Calculated maximum atomic spin moment, lattice parameter a and density of states near the Fermi level of crystals of space group P-3m1 that contain nitrogen

The following table gives calculated values of the maximum atomic spin moment, lattice parameter a and density of states near the Fermi level for 9 crystals of space group P-3m1 that contain nitrogen. All calculations were carried out with PBE in VASP.

```
crystal   max. spin moment of an atom (μB)   a (Å)  DOS within 0.2 eV of the Fermi level (states/eV per atom)
Hf4Cr2BN                              2.39  3.1896                                                       0.87
Ti2CrWN4                              1.85  2.8673                                                       0.44
Hf4Cr2CN                              2.44  3.1696                                                       0.62
HfCrN2                                2.35  3.0560                                                       0.29
Ti2CrN3                               2.28  2.9992                                                       0.49
ZrCrN2                                2.39  3.0637                                                       0.32
TaCrN2                                1.33  2.8785                                                       0.60
Nb2CrWN4                              1.18  2.8989                                                       0.37
CrWN2                                 0.12  2.8054                                                       0.69
```

The largest lattice parameter a in the table was that of Hf4Cr2BN, 3.1896 Å, and the smallest was that of CrWN2, 2.8054 Å. As a tendency, the lattice parameter a increased along with the maximum atomic spin moment across the table.

This did not hold for Ti2CrWN4 and Nb2CrWN4. The maximum atomic spin moment of Ti2CrWN4 was larger (1.85 μB against 1.18 μB), while its lattice parameter a was smaller (2.8673 Å against 2.8989 Å). Averaged over the 3 crystals that contain hafnium, the lattice parameter a came to 3.1384 Å, against 2.9188 Å for the remaining crystals.